## Films that contain beryllium: electron affinity, band gap and mean nearest-neighbour distance

We calculated the electron affinity, band gap and mean nearest-neighbour distance of 20 films that contain beryllium. The method was PBEsol. The calculations ran in the unnamed plane-wave code.

```
crystal            crystal structure                     film  electron affinity (eV)  band gap (eV)  mean nearest-neighbour distance (Å)
Be5Sn5As4P6(110)                   –  10 Å, As at the surface                     4.7          0.226                               2.2471
BeSnP2(110)                        –   10 Å, P at the surface                     4.9          0.389                               2.2321
Be5Sn5Sb4P6(110)                   –  10 Å, Sb at the surface                     4.2          0.432                               2.2781
ZnBeGeSnP4(100)                  I-4                    8.1 Å                     4.3          0.679                               2.2767
MgBe2As2(11-20)                P-3m1                   11.3 Å                     3.8          0.764                               2.3326
BeAg2SnSe4(100)                  I-4                    8.8 Å                     4.0          0.794                               2.3502
BeAg2SnS4(100)                   I-4                    8.4 Å                     4.0          1.203                               2.2038
MgZnBeP2(11-20)                    –   8 Å, Be at the surface                     3.7          1.206                               2.2774
BeTe(110)                zinc blende                   13.9 Å                     3.8          1.410                               2.3979
BeCdHgSe3(11-20)                P3m1                    6.1 Å                     4.2          1.491                               2.3939
ZnBeTe2(110)                   I-42d                   10.3 Å                     3.6          1.661                               2.4482
Be3CdSeS3(11-20)                 R3m                    9.0 Å                     3.7          1.667                               2.1442
Zn4BeTe2Se3(100)                Imm2                    8.1 Å                     3.6          1.738                               2.3937
ZnBe2CdTe3Se(010)                 Cm                   10.3 Å                     3.6          1.911                               2.3792
Be2CdHgS4(11-20)                P3m1                    5.6 Å                     4.0          2.053                               2.1983
Zn2BeSe2S(11-20)                P3m1                    7.6 Å                     3.4          2.501                               2.2348
Zn2BeTeSe2(11-20)               P3m1                    4.0 Å                     3.1          2.685                               2.2902
Be4CdSe2S3(11-20)                R3m                    7.2 Å                     3.3          2.743                               2.1087
Na2Be2O3(001)                 P2_1/c                    9.8 Å                     1.6          3.129                               1.7793
BeO(110)                    P4_2/mnm                    4.9 Å                     2.2          5.106                               1.5383
```

The largest electron affinity in the table belongs to BeSnP2(110), at 4.9 eV. The smallest belongs to Na2Be2O3(001), at 1.6 eV. The band gap and the electron affinity tend to move in opposite directions. There may be exceptions.

An exception is BeCdHgSe3(11-20). Its band gap of 1.491 eV is larger than the 0.764 eV of MgBe2As2(11-20). Its electron affinity of 4.2 eV is larger than the 3.8 eV of MgBe2As2(11-20). Averaged over the 6 crystals that contain tin, the electron affinity is 4.3 eV. Averaged over the others, it is 3.4 eV.